Calculated Fermi velocity and lattice parameter a: crystals of the CsCl type

Below are Fermi velocity and lattice parameter a for 8 crystals of the CsCl type. The values were computed with LAK, using VASP. Mean atomic mass is fixed by the formula and is not a calculated quantity.

| crystal | mean Fermi velocity (×10⁵ m/s) | mean atomic mass (u) | a (Å) |
|---|---|---|---|
| LuAu | 7.97 | 186.0 | 3.5438 |
| AgW | 4.02 | 145.9 | 3.2409 |
| MgAu | 13.83 | 110.6 | 3.3131 |
| NbMo | 7.71 | 94.4 | 3.2674 |
| GaRu | 4.78 | 85.4 | 3.0419 |
| SiSn | 15.36 | 73.4 | 3.4857 |
| TiMo | 4.00 | 71.9 | 3.2076 |
| CoB | 2.81 | 34.9 | 2.4804 |

SiSn has the highest Fermi velocity in the table (15.36 ×10⁵ m/s), CoB the lowest (2.81 ×10⁵ m/s). Fermi velocity and lattice parameter a tend to rise together: where Fermi velocity is higher, lattice parameter a is mostly larger. One exception: MgAu, with Fermi velocity 13.83 ×10⁵ m/s, has a lattice parameter a of 3.3131 Å, while LuAu, with Fermi velocity 7.97 ×10⁵ m/s, has 3.5438 Å. So MgAu has the higher Fermi velocity but its lattice parameter a is smaller.